Surface energy and mean nearest-neighbour distance of films that contain copper from calculation

Covered here: 13 films that contain copper, each with its surface energy and mean nearest-neighbour distance as calculated by PET-MAD-S 1.6 in UPET 0.3.1.

| crystal | crystal structure | film | surface energy (J/m²) | mean nearest-neighbour distance (Å) |
|---|---|---|---|---|
| GaCuS2(100) | Pmn2_1 | 7.5 Å | 0.397 | 2.222 |
| Cu2SnS3(010) | Cc | 5.7 Å | 0.499 | 2.279 |
| In2CuPS2(100) | I-4m2 | 8.0 Å | 0.604 | 2.389 |
| Al4Cu3(100) | C2/m | 13.1 Å | 1.108 | 2.576 |
| Al3Cu2(010) | C2/m | 17.5 Å | 1.295 | 2.532 |
| AlCu(10-10) | R-3m | 4.0 Å | 1.297 | 2.469 |
| Al6Cu2Ru(10-10) | P-3m1 | 10.6 Å | 1.653 | 2.452 |
| CuPd(110) | CsCl type | 10.5 Å | 1.654 | 2.565 |
| Cu3Pt(111) | Cu3Au type | 6.5 Å | 1.706 | 2.566 |
| Cu2Rh(001) | I4/mmm | 21.8 Å | 1.825 | 2.536 |
| HfCu(110) | CsCl type | 6.8 Å | 1.911 | 2.732 |
| Ta2AlCu(110) | Pmmm | 4.6 Å | 2.072 | 2.673 |
| TiCu(110) | P4/nmm | 8.8 Å | 2.148 | 2.533 |

Among all entries, HfCu(110) shows the largest mean nearest-neighbour distance (2.732 Å) and GaCuS2(100) the smallest (2.222 Å). Mean nearest-neighbour distance and surface energy tend to rise together here: where the mean nearest-neighbour distance is larger, the surface energy is usually higher too. Al4Cu3(100) and TiCu(110) run against this tendency: Al4Cu3(100) has the larger mean nearest-neighbour distance of the two (2.576 Å against 2.533 Å), yet its surface energy is lower (1.108 J/m² against 2.148 J/m²). Similar mean nearest-neighbour distance need not mean similar surface energy: Al3Cu2(010) (2.532 Å, 1.295 J/m²) and TiCu(110) (2.533 Å, 2.148 J/m²) show this.